### Films with (10-10) faces: electron affinity, minimum direct gap and ionisation energy

This table gives calculated electron affinity, minimum direct gap and ionisation energy for 12 films with (10-10) faces. The method is PBE, and the calculations were done in GPAW 26.7.0. The structures were relaxed with a different method, LDA, before these calculations.

| crystal | crystal structure | film | electron affinity (eV) | minimum direct gap (eV) | ionisation energy (eV) |
|---|---|---|---|---|---|
| GaInO3(10-10) | P6_3/mmc | 11.4 Å | 4.654 | 1.4 | 5.89 |
| AlN(10-10) | wurtzite | 10.7 Å | 2.871 | 2.8 | 5.60 |
| Al4As3P(10-10) | – | 14 Å, P at the surface | 3.761 | 1.8 | 5.35 |
| GaP(10-10) | wurtzite | 13.2 Å | 3.868 | 1.5 | 5.19 |
| Ga3As2P(10-10) | – | 10 Å, P at the surface | 3.877 | 1.3 | 5.18 |
| AlAs(10-10) | – | 14 Å, As at the surface | 3.703 | 1.7 | 5.18 |
| CdTe(10-10) | wurtzite | 15.7 Å | 3.932 | 1.2 | 5.17 |
| GaAs(10-10) | – | 10 Å, As at the surface | 3.796 | 1.1 | 4.89 |
| Ga3As2N(10-10) | – | 10 Å, N at the surface | 4.486 | 0.2 | 4.72 |
| Al4As3N(10-10) | – | 14 Å, N at the surface | 3.686 | 1.0 | 4.72 |
| Al4SbAs3(10-10) | – | 14 Å, Sb at the surface | 3.575 | 0.9 | 4.25 |
| Ga3SbAs2(10-10) | – | 10 Å, Sb at the surface | 3.824 | 0.5 | 4.08 |

In most pairs of crystals, the one with the larger minimum direct gap also has the higher ionisation energy. Compare Al4As3P(10-10) with GaInO3(10-10). With 1.8 eV against 1.4 eV, Al4As3P(10-10) has the larger minimum direct gap. Its ionisation energy, however, is lower, at 5.35 eV against 5.89 eV. AlN(10-10) has the largest minimum direct gap in the table, 2.8 eV. The smallest minimum direct gap belongs to Ga3As2N(10-10), at 0.2 eV. Of the crystals listed, 8 contain arsenic. Their mean minimum direct gap is 1.1 eV, while the remaining crystals average 1.7 eV.